# Table of bulk modulus, shear modulus and minimum optical phonon frequency for crystals that contain aluminium

I calculated the bulk modulus, shear modulus and minimum optical phonon frequency of 18 crystals that contain aluminium with PET-OMat-S, using UPET, and the values are collected in the table below. I added the mean atomic mass for comparison, but it comes straight from the formula rather than from the calculations.

| crystal | structure | bulk modulus (GPa) | mean atomic mass (u) | shear modulus (GPa) | min. optical phonon at Γ (cm⁻¹) |
|---|---|---|---|---|---|
| YAl7N8 | P4/mmm | 203.66 | 24 | 163.42 | -246.77 |
| NbAlB4 | Pmmm | 235.27 | 27 | 146.07 | 174.86 |
| Ti4AlGeC2 | P-6m2 | 143.56 | 39 | 109.29 | 99.11 |
| Al2GaIn2N5 | R3m | 150.37 | 42 | 82.87 | 64.97 |
| Ti3NbAl6Ni2 | P2/m | 126.61 | 43 | 56.36 | 80.26 |
| Hf3Ti3Al6C10 | P-3m1 | 196.11 | 44 | 144.89 | 54.85 |
| Al4NiCu3 | R3 | 124.34 | 45 | 23.78 | 99.74 |
| Al2Fe6Si3Sn | P3m1 | 158.94 | 49 | 88.96 | 75.87 |
| TiAl5Ir | P4/mmm | 120.57 | 54 | 64.20 | 139.64 |
| Zn4Al5Au | Cm | 68.49 | 59 | 17.09 | 50.48 |
| Al2Ga2PdGe | R3m | 70.61 | 62 | 19.30 | 48.25 |
| AlCu3Ag | R3m | 117.49 | 65 | 35.42 | 57.37 |
| AlGa2SbAs2 | I-4m2 | 55.84 | 73 | 33.92 | 59.67 |
| Al2In3SbAs4 | Cm | 51.60 | 82 | 28.09 | 48.46 |
| TiNb3Al2Rh6 | P-3m1 | 190.32 | 83 | 16.94 | 30.28 |
| Al3GaOs2 | C2 | 182.31 | 89 | 100.04 | 110.93 |
| AlIn3Bi2Sb2 | Cm | 34.64 | 129 | 17.20 | 19.25 |
| Al3In2Bi5 | R3m | 33.69 | 136 | 16.62 | 17.70 |

NbAlB4 comes out on top in bulk modulus at 235.27 GPa, while Al3In2Bi5 sits at the bottom with 33.69 GPa. There is a loose tendency for crystals with a higher bulk modulus to have a higher shear modulus too.

One case that goes against this is TiNb3Al2Rh6 and TiAl5Ir: TiNb3Al2Rh6 has the higher bulk modulus of the two (190.32 GPa against 120.57 GPa), yet its shear modulus of 16.94 GPa is lower than the 64.20 GPa of TiAl5Ir. The 3 crystals that contain antimony have a mean bulk modulus of 47.36 GPa. For the others it is 141.49 GPa.

The negative numbers among the phonon frequencies are imaginary frequencies, following the usual convention. Where they appear, the structure isn't stable in this form.